Calculations with SevenNet-0 in SevenNet gave the density and volume per atom shown below for 11 crystals of three elements. The mean atomic mass is not a calculated result. It follows from the chemical formula.

| crystal | structure | mean atomic mass (u) | density (g/cm³) | volume per atom (Å³) |
|---|---|---|---|---|
| RbCaBr3 | cubic perovskite | 73.1 | 3.2 | 37.80 |
| AlB3N4 | P-43m | 14.4 | 3.4 | 7.07 |
| Ba3SiS | Pm-3m | 94.4 | 3.9 | 40.70 |
| Si3SnC4 | R3m | 31.4 | 4.1 | 12.56 |
| BaMg2Sb2 | P-3m1 | 85.9 | 4.3 | 33.19 |
| Zr7P4O8 | P-1 | 46.9 | 4.7 | 16.46 |
| CaNb2Se6 | P4_2/mnm | 77.7 | 4.7 | 27.21 |
| BaZr3O6 | P4/mmm | 50.7 | 5.8 | 14.59 |
| AlAuTe2 | R3m | 119.8 | 6.4 | 31.28 |
| TiNbCo4 | Pmma | 62.8 | 8.3 | 12.55 |
| TaAlCo2 | P4/mmm | 81.4 | 10.4 | 13.01 |

Ba3SiS has the largest volume per atom in the table, 40.70 Å³, and AlB3N4 the smallest, 7.07 Å³. As a rule, the volume per atom is larger for the crystals whose mean atomic mass is higher.

One exception is AlAuTe2 against RbCaBr3: AlAuTe2 has the higher mean atomic mass (119.8 u against 73.1 u), yet its volume per atom is smaller (31.28 Å³ against 37.80 Å³). TiNbCo4 also runs against the tendency. Its mean atomic mass is higher than that of Zr7P4O8 (62.8 u against 46.9 u), yet its volume per atom is smaller than that of Zr7P4O8 (12.55 Å³ against 16.46 Å³).